# Crystals that contain carbon compared by density, Young's modulus and formation energy

Using UPET at the PET-OMat-S level, we have calculated the density, Young's modulus and formation energy of 7 crystals that contain carbon, and the table below sets them side by side.

```
crystal             density (g/cm³)  Young's modulus (GPa)  formation energy (eV/atom)
Ta2CrCN2 (P-6m2)             12.214                 420.22                     -0.6118
TaVC2 (I4_1/amd)             10.348                 449.21                     -0.5192
TaWMoC2 (R3m)                13.254                 313.83                     -0.1589
Mg2Co3Ni3C2 (Pmmm)            6.512                 218.74                     -0.1339
PrCu3C2 (P6/mmm)              8.082                  96.43                      0.6322
PtSnPb4C4 (P3m1)              9.786                  52.89                      1.1109
ZrNb2CN2 (P3m1)               7.571                 342.79                     -1.0337
```

Of the crystals in the table, TaVC2 has the highest Young's modulus, 449.21 GPa, and PtSnPb4C4 the lowest, 52.89 GPa. We can see a general tendency here: where the formation energy is higher, the Young's modulus is mostly lower. Looking closely, TaVC2 and ZrNb2CN2 do not fit the pattern. The formation energy is -0.5192 eV/atom for TaVC2 and -1.0337 eV/atom for ZrNb2CN2, while the Young's modulus is 449.21 GPa for TaVC2 and 342.79 GPa for ZrNb2CN2, so the Young's modulus of TaVC2 is higher.